Below are 6 crystals of space group Cc that contain nitrogen with their mean nearest-neighbour distance, density and lattice parameter c. The values come from calculations with PET-OMAD-S+D3(BJ), run in UPET 0.3.1.

```
crystal,mean nearest-neighbour distance (Å),density (g/cm³),c (Å)
PNO,1.58,2.751,4.59
AsNO,1.77,3.949,4.86
Si3Ge3N8,1.76,4.347,5.75
Zn3AlGaN4,1.87,4.651,5.61
Zn3GaBN4,1.75,5.097,5.27
Ge2SiN4,1.78,5.154,5.76
```

Crystals with a larger lattice parameter c mostly have a higher density. The tendency does not hold for Si3Ge3N8 and Zn3GaBN4. The lattice parameter c of Si3Ge3N8 is larger (5.75 Å, against 5.27 Å for Zn3GaBN4). Its density is lower (4.347 g/cm³, against 5.097 g/cm³).